## Table of mean nearest-neighbour distance and work function for films with (101) faces

This table lists the mean nearest-neighbour distance and work function of 14 films with (101) faces, which I calculated with r2SCAN in VASP 6.6.1.

| crystal | crystal structure | film | mean nearest-neighbour distance (Å) | work function (eV) |
|---|---|---|---|---|
| PtS(101) | P4_2/mmc | 6.0 Å | 2.28 | 5.77 |
| CuO(101) | P4_2/mmc | 7.6 Å | 1.86 | 5.43 |
| Ni2B(101) | I4/mcm | 6.4 Å | 2.02 | 4.89 |
| TlNi2S2(101) | I4/mmm | 10.7 Å | 2.34 | 4.84 |
| NiMo2(101) | I4/mcm | 7.4 Å | 2.43 | 4.56 |
| LaNi2As2(101) | I4/mmm | 7.6 Å | 2.44 | 4.54 |
| TiAl(101) | P4/mmm | 6.9 Å | 2.77 | 4.37 |
| W2B(101) | I4/mcm | 9.0 Å | 2.32 | 4.34 |
| BaRu2As2(101) | I4/mmm | 7.8 Å | 2.60 | 4.15 |
| KNi2Se2(101) | I4/mmm | 7.4 Å | 2.48 | 4.01 |
| Zr2Ir(101) | I4/mcm | 6.4 Å | 2.67 | 3.83 |
| Zr2Rh(101) | I4/mcm | 10.5 Å | 2.68 | 3.72 |
| Zr2Fe(101) | I4/mcm | 4.2 Å | 2.44 | 3.63 |
| Hf2Ge(101) | I4/mcm | 6.1 Å | 2.74 | 3.41 |

Most crystals with a larger work function come out with a smaller mean nearest-neighbour distance. TiAl(101) has a larger work function than Zr2Fe(101) (4.37 eV against 3.63 eV), yet its mean nearest-neighbour distance is larger (2.77 Å against 2.44 Å). I find the largest mean nearest-neighbour distance for TiAl(101) (2.77 Å) and the smallest mean nearest-neighbour distance for CuO(101) (1.86 Å).